Crystals that contain niobium: densities

PET-OMat-S calculations in UPET gave the densities listed here for 15 crystals that contain niobium. Unlike the other columns, the mean atomic mass is taken from the formula.

| crystal | structure | mean atomic mass (u) | density (g/cm³) |
|---|---|---|---|
| NbNiPt | Imm2 | 115.6 | 13.0 |
| Ta2Nb2WGe5 | R-3m | 109.5 | 10.0 |
| Ta2NbSi2Ge4 | C222 | 89.1 | 9.3 |
| TaNb3C4 | Pm-3m | 63.5 | 9.3 |
| NbCo6Ge6 | P6/mmm | 67.9 | 8.6 |
| Nb5MnGe2 | P-4m2 | 83.1 | 8.4 |
| Nb5V2 | C2/m | 80.9 | 7.9 |
| TiNb5 | P2/m | 85.4 | 7.8 |
| Nb3CN | R3m | 60.9 | 7.8 |
| Ta5NbCo2S12 | P321 | 75.0 | 7.4 |
| NbRu3O8 | Cmmm | 43.7 | 6.6 |
| YNb | Cm | 90.9 | 6.1 |
| Ti3NbSi3Ge | Pm | 49.2 | 5.3 |
| Nb3O7F | Cmmm | 37.2 | 4.9 |
| Ba3NbGa3Si2O14 | P321 | 43.2 | 4.8 |

- At 13.0 g/cm³, the density of NbNiPt is the highest in the table. At 4.8 g/cm³, that of Ba3NbGa3Si2O14 is the lowest.
- Where the mean atomic mass is higher, the density is usually higher too.
- One exception is YNb compared with TaNb3C4: a higher mean atomic mass (90.9 u against 63.5 u), but a lower density (6.1 g/cm³ against 9.3 g/cm³).
- The lower density of YNb comes from its larger volume per atom: 24.6 Å³, against 11.4 Å³ for TaNb3C4. This outweighs its heavier atoms.
- A further exception: with 85.4 u against 67.9 u, TiNb5 has a higher mean atomic mass than NbCo6Ge6, yet a lower density (7.8 g/cm³ against 8.6 g/cm³).
- Although the atoms of TiNb5 are heavier, its volume per atom of 18.1 Å³ against 13.1 Å³ for NbCo6Ge6 more than makes up for it, so TiNb5 is the less dense of the two.
- The 3 crystals that contain oxygen have a mean density of 5.4 g/cm³, the others one of 8.4 g/cm³.